**Table of Young's modulus, formation energy, density and minimum direct gap for crystals of space group Amm2**

For 7 crystals of space group Amm2, the Young's modulus, formation energy, density and minimum direct gap below were calculated with r2SCAN using VASP 6.6.1.

```
crystal    Young's modulus (GPa)  formation energy (eV/atom)  density (g/cm³)  minimum direct gap (eV)
Cd4TeSeS2                  42.37                     -0.6938             5.23                      0.8
In4As3P                    77.83                     -0.3828             5.34                      0.3
Al3GaSb4                   82.61                     -0.2480             4.50                      0.8
Al4As3P                   117.59                     -0.6560             3.39                      1.8
Ga4As3P                   123.07                     -0.4667             5.03                      1.2
Si7Ge                     164.55                      0.0048             2.74                      0.8
ZrPN3                     169.17                     -1.0321             3.76                      1.0
```

Of these crystals, ZrPN3 has the highest Young's modulus, at 169.17 GPa, and Cd4TeSeS2 the lowest Young's modulus, at 42.37 GPa. As a rule, the Young's modulus is lower where the density is higher. Against this, In4As3P has a higher density than Cd4TeSeS2 (5.34 g/cm³ against 5.23 g/cm³) but a higher Young's modulus (77.83 GPa against 42.37 GPa).